This entry collects maximum gap near the Fermi level and maximum atomic spin moment of 6 point defects in crystals that contain phosphorus. We calculated everything with HSE06@PBE, using GPAW. Structures come from an earlier relaxation with r2SCAN.

| crystal | crystal structure | defect | max. gap near the Fermi level (eV) | max. spin moment of an atom (μB) |
|---|---|---|---|---|
| Al4AsP3 | Amm2 | P vacancy (site 2 of 2), cell of 31 atoms | 1.154 | 0.074 |
| B2PN | P3m1 | P vacancy, cell of 35 atoms | 1.596 | 0.148 |
| Na2PHO4 | P2_1 | Cl-doped, cell of 32 atoms | 2.051 | 0.246 |
| AlPS4 | I-4 | Al-on-P antisite, cell of 30 atoms | 2.564 | 0.223 |
| B6PN5 | R3 | O-doped, cell of 48 atoms | 2.966 | 0.164 |
| BPO4 | I-4 | 12.5% Zn | 7.760 | 0.131 |

Of all crystals in the table, BPO4 with 12.5% Zn has the largest maximum gap near the Fermi level (7.760 eV) and the P vacancy in Al4AsP3 the smallest maximum gap near the Fermi level (1.154 eV). We see no clear connection between maximum atomic spin moment and maximum gap near the Fermi level for these crystals. On average, the maximum gap near the Fermi level is 4.107 eV for the 3 crystals that contain boron and 1.923 eV for the others.